Crystals with the spinel structure that contain oxygen: formation energy, lattice parameter a and net spin moment per atom

14 crystals with the spinel structure that contain oxygen were calculated with PBEsol in VASP. The table gives their formation energy, lattice parameter a and net spin moment per atom.

| crystal | formation energy (eV/atom) | a (Å) | net moment per atom (μB) |
|---|---|---|---|
| V2MnO4 | -2.0451 | 8.409 | 1.214 |
| Mn2SiO4 | -1.9123 | 8.342 | 1.402 |
| TiFe2O4 | -1.8962 | 8.402 | 1.143 |
| Cr2CdO4 | -1.7671 | 8.589 | 0.857 |
| Cr2CuO4 | -1.6701 | 8.251 | 0.714 |
| Ga2FeO4 | -1.6511 | 8.384 | 0.575 |
| MgFe2O4 | -1.6183 | 8.389 | 1.212 |
| AlCo2O4 | -1.5956 | 8.148 | 0.988 |
| Ni2SiO4 | -1.5839 | 8.021 | 0.571 |
| TiCu2O4 | -1.5520 | 8.346 | 0.286 |
| KMo2O4 | -1.5298 | 9.197 | 0.564 |
| In2FeO4 | -1.3899 | 8.959 | 0.585 |
| Fe2CuO4 | -1.1819 | 8.054 | 0.429 |
| Co2NiO4 | -1.0722 | 7.969 | 0.286 |

Crystals with a larger net spin moment per atom mostly have a lower formation energy. The trend breaks for MgFe2O4 and Cr2CdO4. Although the net spin moment per atom of MgFe2O4 is larger, at 1.212 μB against 0.857 μB, its formation energy of -1.6183 eV/atom is higher than the -1.7671 eV/atom of Cr2CdO4. Of all entries, Co2NiO4 reaches the highest formation energy (-1.0722 eV/atom), while V2MnO4 has the lowest (-2.0451 eV/atom). With net spin moments per atom of 1.214 μB and 1.212 μB, V2MnO4 and MgFe2O4 are almost equal in net spin moment per atom, while their formation energies of -2.0451 eV/atom and -1.6183 eV/atom differ clearly.